# Crystals that contain thorium: density of states near the Fermi level, Fermi velocity and formation energy

This table gives calculated density of states near the Fermi level, Fermi velocity and formation energy for 14 crystals that contain thorium. The method is r2SCAN, and the calculations were done in the unnamed plane-wave code.

| crystal | structure | DOS within 0.2 eV of the Fermi level (states/eV per atom) | mean Fermi velocity (×10⁵ m/s) | formation energy (eV/atom) |
|---|---|---|---|---|
| ThPb | R-3m | 0.754 | 5.143 | -0.28 |
| ThMn2 | I4/mmm | 1.067 | 2.991 | 0.46 |
| ThSi | CsCl type | 1.327 | 3.781 | -0.38 |
| ThRh3 | Cu3Au type | 0.835 | 4.617 | -0.74 |
| ThSi | NiAs type | 0.719 | 3.863 | -0.42 |
| ThFe2 | I4/mmm | 1.007 | 3.016 | 0.44 |
| ThSi2 | P6/mmm | 0.463 | 6.494 | -0.63 |
| ThBi | CsCl type | 1.003 | 4.026 | -0.64 |
| ThGa | CsCl type | 1.260 | 4.448 | -0.38 |
| ThPb | I4_1/amd | 0.893 | 4.057 | -0.37 |
| ThN | rock salt | 0.473 | 7.360 | -1.74 |
| ThPt | Cmcm | 0.613 | 5.817 | -1.32 |
| ThSb | rock salt | 0.707 | 6.282 | -1.10 |
| ThAl2 | P6/mmm | 0.205 | 4.431 | -0.51 |

The Fermi velocity mostly runs against the formation energy. A higher formation energy usually comes with a lower Fermi velocity. Compare ThPb (R-3m) with ThBi. With -0.28 eV/atom against -0.64 eV/atom, ThPb (R-3m) has the higher formation energy. Its Fermi velocity, however, is higher, at 5.143 ×10⁵ m/s against 4.026 ×10⁵ m/s. ThN has the highest Fermi velocity in the table, 7.360 ×10⁵ m/s. The lowest Fermi velocity belongs to ThMn2, at 2.991 ×10⁵ m/s.